## Calculated minimum optical phonon frequency, maximum zone-centre phonon frequency without LO shift, elastic constant C33 and transverse speed of sound of crystals that contain magnesium

The following table holds 12 crystals that contain magnesium. For each of them the minimum optical phonon frequency, maximum zone-centre phonon frequency without LO shift, elastic constant C33 and transverse speed of sound were calculated with SevenNet-l3i5, and the program used was SevenNet.

| crystal | min. optical phonon at Γ (cm⁻¹) | max. phonon at Γ, no LO shift (cm⁻¹) | C33 (GPa) | transverse speed of sound (km/s) |
|---|---|---|---|---|
| MgHg2SeS2 (P3m1) | 25.6 | 287.23 | 73 | 1.595 |
| MgZnCd2S4 (P3m1) | 35.5 | 345.37 | 98 | 2.153 |
| Mg2ZrTiO6 (P4/mmm) | -307.0 | 886.46 | 318 | 4.280 |
| MgHgGeSnO6 (R3) | 77.7 | 611.94 | 169 | 2.676 |
| MgSnP2 (P3m1) | 80.4 | 334.02 | 105 | 2.545 |
| Mg2Zn3TeSe4 (R3m) | 29.6 | 296.87 | 84 | 2.016 |
| MgTaInC (P-6m2) | 30.1 | 566.15 | 136 | 2.015 |
| Mg3GaInO6 (R3m) | 60.0 | 638.04 | 204 | 3.416 |
| MgCdO2 (P4/nmm) | 75.6 | 545.45 | 199 | 3.101 |
| Mg2ZnCdSe4 (P4/mmm) | -81.7 | 183.81 | 105 | 2.404 |
| Mg4ScNbO8 (I-4) | 107.8 | 813.80 | 111 | 3.060 |
| MgCdPb2N4 (I-4) | 83.4 | 490.69 | 129 | 2.082 |

- The transverse speed of sound ranges from 1.595 km/s for MgHg2SeS2 up to 4.280 km/s for Mg2ZrTiO6.
- On the whole, the transverse speed of sound is higher where the elastic constant C33 is higher, although this is a tendency and not a strict rule.
- One exception: MgTaInC has a higher elastic constant C33 than MgSnP2 (136 GPa against 105 GPa), while its transverse speed of sound is lower (2.015 km/s against 2.545 km/s).
- Splitting the table in two, we find a mean transverse speed of sound of 3.307 km/s for the 5 crystals that contain oxygen and of 2.116 km/s for the rest.

The table lists the phonon frequencies of the structure. Any frequency shown with a minus sign is in fact imaginary, and its presence means that this form of the structure is not stable.